Crystals that contain oxygen: volume per atom and formation energy

The table holds 10 crystals that contain oxygen. It lists their volume per atom and formation energy. VASP 6.6.1 was used to compute these with r2SCAN. Mean atomic mass is taken from the formula. It is not part of the computed results.

\begin{tabular}{lrrr}
\hline
crystal & volume per atom (Å³) & mean atomic mass (u) & formation energy (eV/atom) \\
\hline
B2O3 (Cmc2\_1) & 7.5 & 14 & -2.567 \\
SiGeO4 (Pnc2) & 8.4 & 27 & -2.323 \\
Li2BiAsO6 (P4/m) & 10.9 & 39 & -1.278 \\
LiTi2BiO6 (R3) & 11.4 & 41 & -2.686 \\
SnO2 (Pbcn) & 11.9 & 50 & -1.885 \\
NbBiO4 (P-4m2) & 12.5 & 61 & -2.009 \\
Sc2CdO4 (spinel) & 13.1 & 38 & -3.140 \\
Ba3HfTi2O9 (P4/mmm) & 13.4 & 55 & -3.541 \\
MgCdO2 (I-42d) & 13.9 & 42 & -2.039 \\
Ba2WTeO8 (I-4) & 16.9 & 60 & -2.415 \\
\hline
\end{tabular}

Ba2WTeO8 has the largest volume per atom in the table, at 16.9 Å³. B2O3 has the smallest, at 7.5 Å³. Crystals with a higher mean atomic mass mostly have a larger volume per atom as well. This is a tendency, not a strict rule. NbBiO4 and MgCdO2 go against this tendency. NbBiO4 has the higher mean atomic mass, 61 u against 42 u. Yet its volume per atom is smaller, 12.5 Å³ against 13.9 Å³. Compare also LiTi2BiO6 with Sc2CdO4. The mean atomic mass is higher for LiTi2BiO6, at 41 u against 38 u. The volume per atom does not follow. For LiTi2BiO6 it is 11.4 Å³, and for Sc2CdO4 it is 13.1 Å³, so it is smaller for LiTi2BiO6. The mean atomic mass hardly differs between NbBiO4 and Ba2WTeO8. It is 61 u and 60 u. The volume per atom is clearly different, at 12.5 Å³ and 16.9 Å³. Calculations of this kind do not show whether all of these crystals can be made. Some exist only on paper.